Calculated density of states near the Fermi level and change in volume per atom of point defects in crystals that contain aluminium

Listed below are the density of states near the Fermi level and change in volume per atom of 11 point defects in crystals that contain aluminium, as calculated with r2SCAN+D3(BJ) in the unnamed plane-wave code.

| crystal | crystal structure | defect | DOS within 0.4 eV of the Fermi level (states/eV per atom) | change in volume (%) |
|---|---|---|---|---|
| ScAl3 | Cu3Au type | 25% Ti | 0.291 | −2.58 |
| ScAl2 | cubic Laves | 12.5% Hf | 0.458 | −0.73 |
| TiNbAl6 | C2/m | Ga-doped, cell of 24 atoms | 0.296 | −0.23 |
| Al4Cu15 | P4/mmm | 12.5% Zn | 0.297 | −0.17 |
| AlCuSnO4 | Imma | 12.5% N | 0.174 | −0.07 |
| AlMoB | Cmcm | 5.56% W | 0.200 | −0.01 |
| Al4CuPt | R-3m | Ge-doped, cell of 24 atoms | 0.317 | 0.02 |
| TaAl4Ir5 | P4/mmm | Nb-doped, cell of 40 atoms | 0.187 | 0.03 |
| Al3Ru2 | I4/mmm | Ga-doped, cell of 45 atoms | 0.279 | 0.03 |
| ThAl2Au2 | P4/nmm | Cd-doped, cell of 30 atoms | 0.353 | 0.83 |
| La3AlO | Pm-3m | S-doped, cell of 40 atoms | 0.654 | 3.56 |

For the crystals considered here, change in volume per atom and density of states near the Fermi level vary largely independently of each other. Values of the density of states near the Fermi level range from 0.174 states/eV per atom for AlCuSnO4 with 12.5% N to 0.654 states/eV per atom for S-doped La3AlO.